The table that follows gathers 10 crystals of 5 elements together with their Debye temperature and birefringence. The values are not measured but calculated, with PBEsol as implemented in VASP.

```
crystal,structure,elastic Debye temperature (K),"birefringence, extraordinary less ordinary index"
CaMgAlAgS4,I-4,237.35,-0.0980
Cs2CdSeSO6,R3m,245.14,-0.1374
RbKAlAgF6,F-43m,263.30,0.0000
BaSrZnTeO6,F-43m,450.05,0.0000
K2BaMgP2O8,P-3m1,498.38,-0.0009
Ba4ZrHf2TiO12,P4/mmm,523.27,-0.0020
BaSrHfTiO6,I-4,535.38,0.0065
BaSrTaAlO6,F-43m,561.89,0.0000
BaSrTiSnO6,F-43m,566.36,0.0000
AlIn2Si3C3N3,P31m,696.13,0.0871
```

No crystal in the table exceeds AlIn2Si3C3N3 in Debye temperature (696.13 K), and none falls below CaMgAlAgS4 (237.35 K). I find that birefringence and Debye temperature tend to rise together: where the birefringence is higher, the Debye temperature is usually higher as well. Consider RbKAlAgF6 and Ba4ZrHf2TiO12. The birefringence is 0.0000 for RbKAlAgF6 and -0.0020 for Ba4ZrHf2TiO12, so RbKAlAgF6 has the higher birefringence. Its Debye temperature, however, is lower: 263.30 K, as against 523.27 K. I have separated the 6 crystals that contain barium from the rest. Their mean Debye temperature is 522.55 K, against 360.48 K for the others. These results do not tell us which of the crystals can be made in practice. Several of them exist only as calculated structures.